For 13 crystals that contain rhodium, the density and elastic constant C12 were calculated with PET-OMat-S. The program used was UPET. The table below shows the results.

<table>
<tr><th>crystal</th><th>structure</th><th>density (g/cm³)</th><th>C12 (GPa)</th></tr>
<tr><td>Cs4AuRhC4</td><td>P-3m1</td><td>4.8</td><td>19</td></tr>
<tr><td>Al4Ni3Rh</td><td>Im-3m</td><td>6.4</td><td>152</td></tr>
<tr><td>Al2CuRh</td><td>Heusler</td><td>6.8</td><td>138</td></tr>
<tr><td>Al3NiRhRu</td><td>P4mm</td><td>7.3</td><td>126</td></tr>
<tr><td>LaYAl4Rh6</td><td>P6/mmm</td><td>7.6</td><td>68</td></tr>
<tr><td>LaRhSn3</td><td>I4mm</td><td>7.8</td><td>56</td></tr>
<tr><td>Li2ScVRh4</td><td>R-3m</td><td>7.8</td><td>104</td></tr>
<tr><td>MnNiRhSi</td><td>F-43m</td><td>8.1</td><td>212</td></tr>
<tr><td>Mn2PdRh</td><td>P4/mmm</td><td>9.0</td><td>104</td></tr>
<tr><td>Co2NiRh</td><td>P4/mmm</td><td>9.9</td><td>13</td></tr>
<tr><td>TiCo3Rh3Mo</td><td>P4mm</td><td>10.1</td><td>167</td></tr>
<tr><td>Al2PtRh</td><td>P4/mmm</td><td>10.3</td><td>215</td></tr>
<tr><td>TaVRh2</td><td>P4/mmm</td><td>12.3</td><td>120</td></tr>
</table>

There is no clear trend linking the density to the elastic constant C12 in this set of crystals. Of all crystals in the table, TaVRh2 has the highest density and Cs4AuRhC4 the lowest.